Table of band gap, electron affinity and ionisation energy for films with (10-10) faces

For 16 films with (10-10) faces, the band gap, electron affinity and ionisation energy given here were calculated with PBE, using Quantum ESPRESSO.

| crystal | crystal structure | film | band gap (eV) | electron affinity (eV) | ionisation energy (eV) |
|---|---|---|---|---|---|
| Si(10-10) | P6_3/mmc | 10.0 Å, H-capped | 0.83 | 3.8 | 4.6 |
| SiC(10-10) | P6_3mc | 5.4 Å, H-capped | 3.18 | 1.9 | 5.1 |
| CsCdBr3(10-10) | P6_3/mmc | 20.5 Å | 2.98 | 2.9 | 5.8 |
| Al3Ga3Sb3As2P(10-10) | P31m | 18.8 Å | 0.50 | 4.0 | 4.5 |
| Ca2PbF6(10-10) | P-3m1 | 10.4 Å | 4.69 | 2.1 | 6.8 |
| Rb2SnF6(10-10) | P-3m1 | 21.4 Å | 5.23 | 2.2 | 7.4 |
| GeC(10-10) | wurtzite | 8.4 Å, H-capped | 2.72 | 1.7 | 4.5 |
| InSb(10-10) | wurtzite | 4.0 Å | 1.10 | 3.7 | 4.8 |
| V2Tl4O7(10-10) | P-3m1 | 5.3 Å | 2.60 | 3.2 | 5.8 |
| CuCl(10-10) | wurtzite | 9.9 Å | 1.25 | 4.2 | 5.4 |
| NaS(10-10) | P-62m | 17.7 Å | 0.35 | 3.4 | 3.8 |
| ZnSe(10-10) | wurtzite | 3.5 Å | 2.22 | 3.5 | 5.7 |
| TiSiC2(10-10) | P6_3mc | 11.2 Å | 0.53 | 4.3 | 4.8 |
| SiGe3(10-10) | P6_3mc | 3.5 Å, H-capped | 1.63 | 3.3 | 4.9 |
| CdSe(10-10) | – | 8 Å, Se at the surface | 1.32 | 4.4 | 5.7 |
| CdTe(10-10) | – | 12 Å, Te at the surface | 1.18 | 4.1 | 5.3 |

- In general, the band gap tends to be larger where the ionisation energy is higher, though not in every case.
- Not every pair follows the pattern. For CdTe(10-10) and GeC(10-10), the ionisation energies are 5.3 eV and 4.5 eV, so CdTe(10-10) has the higher ionisation energy, yet the band gaps are 1.18 eV and 2.72 eV, and the band gap of CdTe(10-10) is the smaller one.
- The ionisation energy ranges from 3.8 eV for NaS(10-10) to 7.4 eV for Rb2SnF6(10-10).